Single layers compared by electron affinity, ionisation energy and band gap

We ran revPBE calculations in GPAW 26.7.0 for 10 single layers, and the table gives their electron affinity, ionisation energy and band gap. The crystal structures had been relaxed with r2SCAN before these calculations.

```
crystal	electron affinity (eV)	ionisation energy (eV)	band gap (eV)
GeAsSe	3.6	5.57	2.0
Al3TeSeS	3.7	5.56	1.9
Ga3TeSeS	3.7	5.54	1.8
SnAsSe	4.0	5.71	1.8
In3TeSeS	4.2	5.69	1.5
PbAsSe	4.8	5.64	0.8
BiSbTe3	4.3	5.10	0.8
ZrSnS4	6.1	6.53	0.4
ZrTiSn2S8	6.1	6.42	0.3
TiSnS4	6.2	6.35	0.2
```

Crystals with a larger band gap mostly have a smaller electron affinity. Of the crystals in the table, 6 contain selenium. Their mean electron affinity is 4.0 eV, and that of the others is 5.7 eV. TiSnS4 tops the table in electron affinity with 6.2 eV, while GeAsSe comes last with 3.6 eV.